This table covers 10 films with (010) faces. Their minimum direct gap and ionisation energy were calculated with HSEsol using the unnamed plane-wave code. The geometries used here come from an earlier relaxation with PBEsol.

<table>
<tr><th>crystal</th><th>crystal structure</th><th>film</th><th>minimum direct gap (eV)</th><th>ionisation energy (eV)</th></tr>
<tr><td>HfTiO4(010)</td><td>Pc</td><td>14.8 Å</td><td>4.622</td><td>8.4</td></tr>
<tr><td>NbAlO4(010)</td><td>Pnc2</td><td>11.5 Å</td><td>4.541</td><td>8.4</td></tr>
<tr><td>VTlO3(010)</td><td>Pbcm</td><td>21.9 Å</td><td>3.838</td><td>7.8</td></tr>
<tr><td>Na2Ag3Cl5(010)</td><td>C2/m</td><td>5.9 Å</td><td>3.430</td><td>6.3</td></tr>
<tr><td>ZrTiPb2O6(010)</td><td>Amm2</td><td>16.0 Å</td><td>3.418</td><td>6.2</td></tr>
<tr><td>In2Ag3BiO6(010)</td><td>C2/m</td><td>15.3 Å</td><td>2.656</td><td>5.6</td></tr>
<tr><td>NaLi2Sc3N3Cl3(010)</td><td>Cm</td><td>10.0 Å</td><td>3.470</td><td>5.2</td></tr>
<tr><td>TiPtSi(010)</td><td>Pnma</td><td>3.8 Å</td><td>0.213</td><td>4.6</td></tr>
<tr><td>Sc3AlN4(010)</td><td>C2/m</td><td>6.2 Å</td><td>2.289</td><td>4.0</td></tr>
<tr><td>YScN2(010)</td><td>C2/m</td><td>8.3 Å</td><td>1.157</td><td>3.4</td></tr>
</table>

The minimum direct gap and the ionisation energy mostly rise together in this table. NaLi2Sc3N3Cl3(010) runs against this tendency: its minimum direct gap of 3.470 eV is larger than that of ZrTiPb2O6(010) (3.418 eV), yet its ionisation energy, 5.2 eV, is lower than the 6.2 eV of ZrTiPb2O6(010).